### Crystals of three elements, formation energy and minimum direct gap from calculation

For 8 crystals of three elements, formation energy and minimum direct gap were computed at the PBE+D3(BJ) level using GPAW 26.7.0 and are summarized in the table. Mean atomic mass is determined by the formula and was not computed.

```
crystal   structure  formation energy (eV/atom)  mean atomic mass (u)  minimum direct gap (eV)
CdPtH6         R-3m                       0.082                 39.19                    3.357
AlBiO3          R-3                      -2.094                 56.79                    3.250
Sn3PbO4        Pmm2                      -1.303                 78.42                    1.797
Sb2CO5         Imm2                      -1.169                 41.94                    1.302
Sn3SeS5          Cm                      -0.521                 66.16                    1.095
CdPtBr6        R-3m                      -0.644                 98.36                    1.063
ZnPbTe2      P6_3mc                      -0.167                131.94                    0.839
Zn3In2O6       P3m1                      -1.447                 47.43                    0.608
```

Mean atomic mass varies independently of formation energy across the listed crystals, as far as the table shows.